### Computed outward shift of the neighbours, maximum shift of a host atom and gap between filled and empty levels of point defects in crystals that contain silicon

The table lists 18 point defects in crystals that contain silicon together with their outward shift of the neighbours, maximum shift of a host atom and gap between filled and empty levels, calculated with PBEsol in VASP 6.6.1.

| crystal | crystal structure | defect | mean outward shift of neighbours (Å) | max. shift of a host atom (Å) | gap between filled and empty levels (eV) |
|---|---|---|---|---|---|
| Mg4Si3SnN8 | P-4 | Mg vacancy (site 3 of 3), cell of 31 atoms | 0.12 | 0.1 | 0.00 |
| Si2GeN4 | I-42d | Ge vacancy, cell of 27 atoms | 0.09 | 0.1 | 0.00 |
| SiGe5N8 | R-3m | Ge vacancy (4-fold site), cell of 27 atoms | 0.15 | 0.2 | 0.00 |
| Si3Ge2C5 | R3m | Si vacancy (site 1 of 3), cell of 39 atoms | 0.18 | 0.2 | 0.00 |
| SnSiO4 | Cmmm | O vacancy (next to 1 Si and 2 Sn), +2% biaxial strain in the (001) plane, cell of 23 atoms | −0.09 | 0.2 | 2.13 |
| Si4SnC5 | I-4 | Si vacancy, cell of 29 atoms | 0.21 | 0.2 | 0.03 |
| Li2TiSiO5 | P4/nmm | Li-on-Ti antisite, cell of 36 atoms | 0.26 | 0.3 | 0.00 |
| Ge2SiN4 | Cc | N vacancy (site 2 of 4), cell of 27 atoms | −0.08 | 0.3 | 0.00 |
| Si3N4 | P31c | Si-on-N antisite (site 4 of 4), cell of 28 atoms | 0.21 | 0.3 | 0.57 |
| Si5GeC6 | P3m1 | C-on-Ge antisite, cell of 48 atoms | −0.26 | 0.3 | 1.34 |
| HfSiC2 | P3m1 | Si-on-Hf antisite (site 2 of 3), cell of 36 atoms | −0.20 | 0.3 | 0.86 |
| Si11Ge3 | R3m | Ge vacancy (next to 4 Ge), cell of 41 atoms | −0.41 | 0.5 | 0.00 |
| SiCO4 | P2_1 | O vacancy (site 2 of 4), cell of 23 atoms | −0.29 | 0.6 | 5.40 |
| HfSi3O8 | C2/m | O vacancy (site 3 of 3), cell of 23 atoms | −0.20 | 0.6 | 2.82 |
| Si3Ge2SnN8 | Pm | N vacancy (site 1 of 8), cell of 27 atoms | −0.09 | 0.6 | 0.00 |
| HfSiGe2O8 | Cmmm | O vacancy (next to 1 Ge, 1 Hf and 1 Si), cell of 23 atoms | −0.09 | 0.6 | 2.58 |
| TiSi2O6 | C222 | Si vacancy, cell of 35 atoms | −0.30 | 1.2 | 2.63 |
| Si5Ge3Sn4 | Cm | Ge vacancy (next to 3 Si and 1 Sn), cell of 35 atoms | −0.63 | 2.3 | 0.00 |

A larger outward shift of the neighbours goes, as a rule, with a smaller maximum shift of a host atom. An exception is the Li-on-Ti antisite in Li2TiSiO5 compared with the Ge vacancy in Si2GeN4. Although the Li-on-Ti antisite in Li2TiSiO5 has the larger outward shift of the neighbours, 0.26 Å against 0.09 Å, its maximum shift of a host atom of 0.3 Å is larger than the 0.1 Å of the Ge vacancy in Si2GeN4. A further exception is the Si-on-N antisite in Si3N4, whose outward shift of the neighbours of 0.21 Å is larger than the −0.09 Å of the O vacancy in SnSiO4, while its maximum shift of a host atom of 0.3 Å is larger than that of the O vacancy in SnSiO4 (0.2 Å). Of all crystals listed, the Li-on-Ti antisite in Li2TiSiO5 has the largest outward shift of the neighbours (0.26 Å) and the Ge vacancy in Si5Ge3Sn4 the smallest (−0.63 Å). Of the crystals listed, 6 contain nitrogen. Their mean outward shift of the neighbours is 0.07 Å, while that of the others is −0.15 Å.